The band gaps shown for these 13 crystals of three elements are calculated values, obtained with mBJ in VASP 6.6.1. The structures themselves come from an earlier relaxation with PBE. No calculation is behind the mean atomic mass. The formula of each crystal determines it.

```
crystal,structure,band gap (eV),mean atomic mass (u)
PbZrO3,P4mm,3.294,69
MgCd4Te5,Imm2,1.922,111
Ga2SeS,Pmn2_1,2.197,63
SnTe2O6,Pa-3,4.793,52
ScAgF4,R-3m,3.506,38
Bi3AsO7,P-1,2.989,74
HfSi2N4,I-42d,3.904,42
Al4BiSb3,P-4m2,1.374,85
CdHg2Te3,C2,1.062,149
Ga3AlN4,Cm,3.370,37
CsRbI8,Pc,2.114,123
Na2SeO4,Fddd,6.500,27
Al2CdSe4,spinel,2.361,69
```

No other crystal in the table reaches the band gap of Na2SeO4, 6.500 eV, and none falls below that of CdHg2Te3, 1.062 eV. As a rule, though not without exceptions, the mean atomic mass is lower where the band gap is larger. SnTe2O6 and Ga3AlN4 do not fit the pattern. The band gap of SnTe2O6, 4.793 eV, is larger than that of Ga3AlN4, 3.370 eV, but its mean atomic mass is higher: 52 u versus 37 u. Splitting the table helps: the 4 entries that contain oxygen average 4.394 eV in band gap, the remaining ones 2.423 eV.